The table below lists the density of states near the Fermi level, Fermi velocity and net spin moment per atom of 10 crystals of space group F-43m, all calculated with PBE in GPAW 26.7.0.

```
crystal,DOS within 0.2 eV of the Fermi level (states/eV per atom),mean Fermi velocity (×10⁵ m/s),net moment per atom (μB)
MnCoNiSi,0.925,2.90,1.16
AlFeNiRu,0.800,2.41,1.03
MnInNiSn,0.467,4.62,0.99
MnGaNiSn,0.488,4.08,0.95
MnAlNiSn,0.685,3.04,0.90
CoNi2Pd,1.254,2.32,0.87
CoCuRePb,0.694,2.89,0.72
CoCu2Au,1.529,1.67,0.43
TiCoPtMo,1.190,1.97,0.20
NiCu2Pt,0.997,2.16,0.09
```

As a rough rule in this table, the density of states near the Fermi level is lower for crystals whose Fermi velocity is higher, although not every pair follows it. One pair that goes against the trend is MnCoNiSi and AlFeNiRu. The Fermi velocity is 2.90 ×10⁵ m/s for MnCoNiSi and 2.41 ×10⁵ m/s for AlFeNiRu, while the density of states near the Fermi level is 0.925 states/eV per atom and 0.800 states/eV per atom, so the density of states near the Fermi level of MnCoNiSi is higher despite its higher Fermi velocity. Averaged over the 3 entries that contain tin, the density of states near the Fermi level is 0.547 states/eV per atom, while the remaining crystals average 1.056 states/eV per atom.